For 10 crystals that contain tin, the table gives elastic constant C11 and Young's modulus as calculated with MACE-MPA-0+D3(BJ) in MACE.

| crystal | structure | C11 (GPa) | Young's modulus (GPa) |
|---|---|---|---|
| SrTi2SnO6 | Fm-3m | 333.20 | 260 |
| Mg4SiSnO8 | F-43m | 254.48 | 217 |
| Mg2TiSnO6 | R3 | 298.00 | 203 |
| Mg3ZnSi2Sn2O12 | R3 | 327.02 | 198 |
| ZrNiSn | half-Heusler | 243.91 | 184 |
| TiNiSn | half-Heusler | 220.05 | 146 |
| TiSnPb2O6 | Fm-3m | 284.19 | 95 |
| Hg2GeSnP4 | I-4 | 97.94 | 61 |
| Sn2Se3S | P3m1 | 98.27 | 45 |
| ZnSnTe2 | R3m | 55.61 | 34 |

Of the crystals in the table, SrTi2SnO6 has the highest Young's modulus, 260 GPa, and ZnSnTe2 the lowest Young's modulus, 34 GPa. The elastic constant C11 and the Young's modulus tend to rise together: a crystal whose elastic constant C11 is higher usually has a higher Young's modulus. Compare Mg3ZnSi2Sn2O12 with Mg4SiSnO8: Mg3ZnSi2Sn2O12 has the higher elastic constant C11, 327.02 GPa against 254.48 GPa, and still its Young's modulus (198 GPa) is lower than that of Mg4SiSnO8 (217 GPa). In TiSnPb2O6 versus ZrNiSn the tendency breaks down too. Although TiSnPb2O6 has the higher elastic constant C11, at 284.19 GPa against 243.91 GPa, the Young's modulus of TiSnPb2O6 (95 GPa) is lower than that of ZrNiSn (184 GPa). On average, the Young's modulus is 195 GPa for the 5 crystals that contain oxygen and 94 GPa for the others. As with any calculation of this kind, there is no indication of whether all these crystals can be made. Some exist only on paper.